The density and band gap of crystals of space group Cc that contain selenium

Below are 10 crystals of space group Cc that contain selenium. For each, the density and band gap were calculated. The calculations used PBEsol in VASP 6.6.1.

| crystal | density (g/cm³) | band gap (eV) |
|---|---|---|
| Ca2MgSe3 | 3.01 | 2.9 |
| SiSe2 | 3.83 | 1.9 |
| ScAgSeS | 4.41 | 1.5 |
| MgZn3Se4 | 4.77 | 1.5 |
| InSbSe3 | 5.73 | 0.6 |
| Cd4Te3Se | 5.79 | 0.5 |
| Cd3TeSeS | 5.53 | 0.4 |
| BiSbSe3 | 7.01 | 0.2 |
| GaAgTeSe | 5.91 | 0.2 |
| Hg2SeS | 7.81 | 0.0 |

The density tends to fall as the band gap rises. It is mostly lower where the band gap is larger. InSbSe3 and Cd3TeSeS break the tendency. With 0.6 eV, the band gap of InSbSe3 is larger than the 0.4 eV of Cd3TeSeS. Its density, 5.73 g/cm³, is higher than the 5.53 g/cm³ of Cd3TeSeS.

The band gap ranges from 0.0 eV for Hg2SeS to 2.9 eV for Ca2MgSe3. Averaged over the 3 crystals that contain tellurium, the band gap is 0.4 eV. Averaged over the others, it is 1.2 eV.